The table below covers 10 crystals that contain aluminium. Its columns give the volume per atom, effective electron mass and Young's modulus. None of these values was measured. They come from PBEsol calculations in VASP 6.6.1.

```
crystal             volume per atom (Å³)  electron mass (mₑ)  Young's modulus (GPa)
Al3InB2N6 (P1)                      9.34                0.42                    348
Al2CO (I-42d)                      11.22                0.37                    201
Lu2ScAlO6 (R3)                     11.48                0.63                    213
BaZrAl2O6 (P2_1/c)                 13.59                0.48                    174
AlGa2InS6 (R3)                     18.66                0.11                     86
ScAlCuAgS4 (I-4)                   20.39                1.41                     38
Al3CuAs2S2 (P-4m2)                 20.40                0.20                     94
Mg2AlCuSe4 (I-42m)                 23.65                0.15                     53
Al3SbAsP (P3m1)                    24.06                0.33                     92
MgAl2Se4 (I-42m)                   24.73                0.18                     47
```

Crystals with a larger volume per atom tend to have a lower Young's modulus. The tendency does not always hold. For Al3SbAsP the volume per atom is 24.06 Å³, for ScAlCuAgS4 it is 20.39 Å³. The Young's modulus of Al3SbAsP is 92 GPa, which is higher than the 38 GPa of ScAlCuAgS4. Compare Al3CuAs2S2 with AlGa2InS6 as well. For Al3CuAs2S2, the volume per atom is larger: 20.40 Å³ against 18.66 Å³. The Young's modulus of Al3CuAs2S2 is higher all the same, with 94 GPa against 86 GPa. The 3 crystals that contain copper have a mean Young's modulus of 62 GPa. For the others the mean is 166 GPa.